Listed here are 9 crystals of space group P3m1 that contain selenium together with their density of states near the Fermi level and lattice parameter a. The calculations used rev-vdW-DF2 as implemented in Quantum ESPRESSO.

| crystal | DOS within 0.2 eV of the Fermi level (states/eV per atom) | a (Å) |
|---|---|---|
| Hf2Te2SeS | 0.19 | 3.7968 |
| ZrHfTeSe3 | 0.20 | 3.7921 |
| ScGe2BiSe5 | 0.22 | 3.9037 |
| TiMoTe3Se | 0.36 | 3.5459 |
| PtMoTe3Se | 0.42 | 3.5543 |
| NbMoSnSe6 | 0.43 | 3.5761 |
| TiTeSe | 0.43 | 3.6305 |
| NbWSe2S2 | 0.48 | 3.3101 |
| TaMo2Te4Se2 | 0.49 | 3.5051 |

Crystals with a higher density of states near the Fermi level mostly have a smaller lattice parameter a. TiTeSe and TiMoTe3Se go against this: TiTeSe has the higher density of states near the Fermi level of the two (0.43 states/eV per atom against 0.36 states/eV per atom), yet its lattice parameter a is larger, 3.6305 Å against 3.5459 Å. The lattice parameter a is largest for ScGe2BiSe5 and smallest for NbWSe2S2, at 3.9037 Å and 3.3101 Å respectively.